## Computed transverse speed of sound and maximum zone-centre phonon frequency without LO shift across crystals of space group C2/m

The table covers 10 crystals of space group C2/m. Each row gives transverse speed of sound and maximum zone-centre phonon frequency without LO shift as calculated with PBEsol, using VASP.

```
crystal      transverse speed of sound (km/s)  max. phonon at Γ, no LO shift (cm⁻¹)
WAs2                                     2.94                                 297.9
NaLiS2                                   3.07                                 463.0
ZrHfN2                                   3.98                                 657.3
ScInCu2O4                                2.65                                 675.8
W6C5                                     3.62                                 732.4
TaPb2BiO6                                1.81                                 742.6
Ca2TaBiO6                                2.88                                 751.4
MgGeO3                                   4.01                                 815.5
Lu2Si2O7                                 3.24                                1088.2
Cs2LiGaH4F2                              1.81                                1485.8
```

The maximum zone-centre phonon frequency without LO shift tells you little about the transverse speed of sound here. The two show no clear link in this table. Compare W6C5 and TaPb2BiO6. Their maximum zone-centre phonon frequency without LO shift is nearly equal, 732.4 cm⁻¹ against 742.6 cm⁻¹, yet the transverse speed of sound is 3.62 km/s for the one and 1.81 km/s for the other.